Density and volume per atom for a set of crystals of space group I4/mmm

In this exercise we work with 9 crystals of space group I4/mmm, whose density and volume per atom were computed at the PET-OMAD-S level in UPET. Only the mean atomic mass was obtained without calculation, simply from the formula.

| crystal | density (g/cm³) | mean atomic mass (u) | volume per atom (Å³) |
|---|---|---|---|
| TiSi2 | 4.134 | 34.68 | 13.930 |
| Na2La2Si3O10 | 5.138 | 33.41 | 10.800 |
| Al2GaN3 | 5.285 | 27.62 | 8.678 |
| Sr2MoO4 | 5.785 | 47.88 | 13.745 |
| BaSr3Ag8As8 | 7.079 | 93.13 | 21.845 |
| ZrGa3 | 7.456 | 75.10 | 16.724 |
| HfTi2C3 | 7.954 | 51.71 | 10.796 |
| LuC2 | 9.026 | 66.33 | 12.203 |
| Al3W2 | 9.739 | 89.73 | 15.298 |

The volume per atom ranges from 8.678 Å³ for Al2GaN3 up to 21.845 Å³ for BaSr3Ag8As8. Next, set volume per atom against mean atomic mass. On the whole, the crystals with a larger volume per atom are those with a higher mean atomic mass. Against the tendency, TiSi2 combines a larger volume per atom than HfTi2C3 (13.930 Å³ against 10.796 Å³) with a mean atomic mass that is lower (34.68 u against 51.71 u).